I ran WC calculations in Quantum ESPRESSO 7.5 for 9 crystals that contain zirconium. The table gives their mean nearest-neighbour distance and density of states near the Fermi level. The mean atomic mass is not a result of the calculations. It follows from the formula.

\begin{tabular}{lrrr}
\hline
crystal & mean atomic mass (u) & mean nearest-neighbour distance (Å) & DOS within 0.2 eV of the Fermi level (states/eV per atom) \\
\hline
ZrHf (WC type) & 134.86 & 3.1305 & 0.91 \\
ZrW2 (cubic Laves) & 152.97 & 2.8386 & 0.44 \\
ZrOs (CsCl type) & 140.73 & 2.8173 & 0.21 \\
ZrRu (CsCl type) & 96.15 & 2.8036 & 0.31 \\
ZrZn2 (cubic Laves) & 73.99 & 2.7199 & 1.23 \\
ZrTiSe4 (P-4m2) & 75.83 & 2.6154 & 0.13 \\
ZrCo2 (cubic Laves) & 69.70 & 2.5458 & 1.22 \\
ZrHfRu4Si4 (P4/mmm) & 78.63 & 2.4825 & 0.42 \\
ZrN (rock salt) & 52.62 & 2.2805 & 0.33 \\
\hline
\end{tabular}

The mean nearest-neighbour distance ranges from 2.2805 Å for ZrN to 3.1305 Å for ZrHf. Crystals with a larger mean nearest-neighbour distance mostly have a higher mean atomic mass as well. It is a tendency, not a strict rule. ZrZn2 is one case that doesn't fit. Its mean nearest-neighbour distance of 2.7199 Å is larger than the 2.4825 Å of ZrHfRu4Si4. Its mean atomic mass of 73.99 u is lower than the 78.63 u of ZrHfRu4Si4. Similar mean nearest-neighbour distance doesn't mean similar mean atomic mass here. ZrOs and ZrRu have 2.8173 Å and 2.8036 Å for the first, and 140.73 u and 96.15 u for the second.